# Crystals of three elements: maximum atomic spin moments

Calculated with PW91 in GPAW, the maximum atomic spin moments of 19 crystals of three elements are collected in the table below. All calculations start from structures previously relaxed with PBEsol. Mean atomic masses in the table follow directly from the formulas and are not results of the calculations.

```
crystal           mean atomic mass (u)  max. spin moment of an atom (μB)
LiMnF3 (P2_13)                      24                               4.5
Na2FeO3 (Cmc2_1)                    25                               2.7
MgCoO2 (R-3m)                       29                               2.5
CaCo4O8 (R-3m)                      31                               0.4
Mn2AlB2 (Cmmm)                      32                               0.2
NbCrO4 (Cmmm)                       35                               2.6
Fe3C2F (P-4m2)                      35                               1.1
MoSeO4 (Cmmm)                       40                               1.1
CoSnO3 (R32)                        45                               2.5
TaVO4 (P-4m2)                       49                               1.8
Sr3FeN3 (P6_3/m)                    52                               1.5
FeHSe2 (P2_1/m)                     54                               0.6
YMnAl (P4/nmm)                      57                               2.3
YMnSi (P4/nmm)                      57                               1.9
CsMnCl3 (R3m)                       59                               4.3
ZrVSe4 (Pc)                         76                               1.3
CoRhRu (P3m1)                       88                               1.3
Fe3RuW2 (Ama2)                     106                               1.2
MnCoBi (Pnma)                      108                               3.3
```

Among these crystals, LiMnF3 has the largest maximum atomic spin moment, at 4.5 μB, while Mn2AlB2 has the smallest, at 0.2 μB. Between the mean atomic mass and the maximum atomic spin moment, no clear relation can be seen in these results.